## Calculated lattice parameter a, longitudinal speed of sound and density of crystals with the zinc-blende structure

Values of lattice parameter a, longitudinal speed of sound and density for 6 crystals with the zinc-blende structure are given below. They were calculated with GPAW at the PBEsol+D3 level.

| crystal | a (Å) | longitudinal speed of sound (km/s) | density (g/cm³) |
|---|---|---|---|
| GaAs | 5.66 | 4.952 | 5.306 |
| GeC | 4.57 | 8.218 | 5.893 |
| InN | 4.96 | 5.451 | 7.018 |
| SnC | 5.01 | 6.138 | 6.908 |
| SiC | 4.35 | 12.153 | 3.225 |
| GaP | 5.46 | 6.180 | 4.117 |

A higher longitudinal speed of sound tends to go with a smaller lattice parameter a. This is a tendency, not a strict rule. The tendency does not hold for GaP and InN. Here GaP has the higher longitudinal speed of sound, 6.180 km/s against 5.451 km/s, but a larger lattice parameter a, 5.46 Å against 4.96 Å. The mean longitudinal speed of sound is 8.836 km/s for crystals that contain carbon, of which there are 3. For the rest it is 5.528 km/s. For SiC the longitudinal speed of sound is 12.153 km/s, the highest value here. For GaAs it is 4.952 km/s, the lowest value. Consider SiC 12.153 km/s, GeC 8.218 km/s, SnC 6.138 km/s. Only one element differs, moving down a group, and the longitudinal speed of sound falls throughout.